Iridium vacancies: calculated outward shift of the neighbours, maximum shift of a host atom, defect formation energy and density of states near the Fermi level

Calculations with PBEsol in VASP have given us the outward shift of the neighbours, maximum shift of a host atom, defect formation energy and density of states near the Fermi level of 9 iridium vacancies, which are set out in the table below.

\begin{tabular}{lrrrrrr}
\hline
crystal & crystal structure & defect & mean outward shift of neighbours (Å) & max. shift of a host atom (Å) & defect formation energy (eV) & DOS within 0.4 eV of the Fermi level (states/eV per atom) \\
\hline
IrO2 & P4\_2/mnm & Ir vacancy, +0.75\% biaxial strain in the (001) plane, cell of 23 atoms & 0.1 & 0.14 & 0.409 & 0.55 \\
LiAl2Ir & Heusler & Ir vacancy, cell of 31 atoms & 0.1 & 0.08 & 3.202 & 0.35 \\
NbIrRu2 & P4/mmm & Ir vacancy, cell of 31 atoms & 0.0 & 0.04 & 3.608 & 0.93 \\
IrRu5 & R32 & Ir vacancy, cell of 23 atoms & 0.0 & 0.05 & 3.331 & 0.91 \\
Ir & fcc & Ir vacancy, cell of 26 atoms & 0.0 & 0.03 & 2.376 & 0.99 \\
Ir3Mo & Cu3Au type & Ir vacancy, cell of 31 atoms & 0.0 & 0.12 & 2.855 & 0.77 \\
AlCuIr & Pmmm & Ir vacancy, cell of 23 atoms & 0.0 & 0.06 & 2.290 & 0.38 \\
PtIrSi2 & Cm & Ir vacancy (site 3 of 3), cell of 31 atoms & -0.1 & 0.16 & 2.626 & 0.19 \\
LaIrSi3 & I4mm & Ir vacancy, cell of 24 atoms & -0.1 & 0.16 & 3.680 & 0.35 \\
\hline
\end{tabular}

Looking across the table, the maximum shift of a host atom and the density of states near the Fermi level mostly move in opposite directions, so that a larger maximum shift of a host atom usually comes with a lower density of states near the Fermi level. This tendency does not hold everywhere. The Ir vacancy in IrO2 has a larger maximum shift of a host atom than the Ir vacancy in LiAl2Ir (0.14 Å against 0.08 Å), yet its density of states near the Fermi level of 0.55 states/eV per atom is higher than the 0.35 states/eV per atom of the Ir vacancy in LiAl2Ir. The defects are neutral, and their energies refer to atoms exchanged with the pure elements.